We calculate the band gap, formation energy and effective hole mass of 10 crystals that contain nitrogen with PBEsol, running VASP 6.6.1, and collect the results in this table. The mean atomic mass column needs only the formula of each crystal, not a calculation.

```
crystal      structure  band gap (eV)  formation energy (eV/atom)  hole mass (mₑ)  mean atomic mass (u)
Y2ScAlGa4N8       P3m1           1.84                     -0.9769             1.1                    40
Y4Sc3InN8         P2/m           0.33                     -1.6647             0.4                    45
Sc4GaIn3N8          Pm           1.06                     -0.9687             0.5                    44
Sc3InN4         P2_1/m           0.78                     -1.5055             0.5                    38
ScInN2        I4_1/amd           1.53                     -0.9185             0.5                    47
SrSiN2            Cmce           2.57                     -1.3315             0.9                    36
Ga5B2N7            R3m           2.46                     -0.5376             0.5                    33
Sc2Si3N4O3     P-42_1m           2.36                     -2.0654             1.9                    23
Al3GaB2N6         P31m           3.85                     -1.1155             0.7                    21
Sc3GaIn4N8        P3m1           0.85                     -0.7271             0.5                    48
```

Y4Sc3InN8 shows the smallest band gap (0.33 eV), while Al3GaB2N6 shows the largest (3.85 eV). A higher mean atomic mass generally goes with a smaller band gap in this table. ScInN2 and Sc3InN4 run against this tendency: ScInN2 has the higher mean atomic mass (47 u against 38 u), yet its band gap is larger (1.53 eV against 0.78 eV).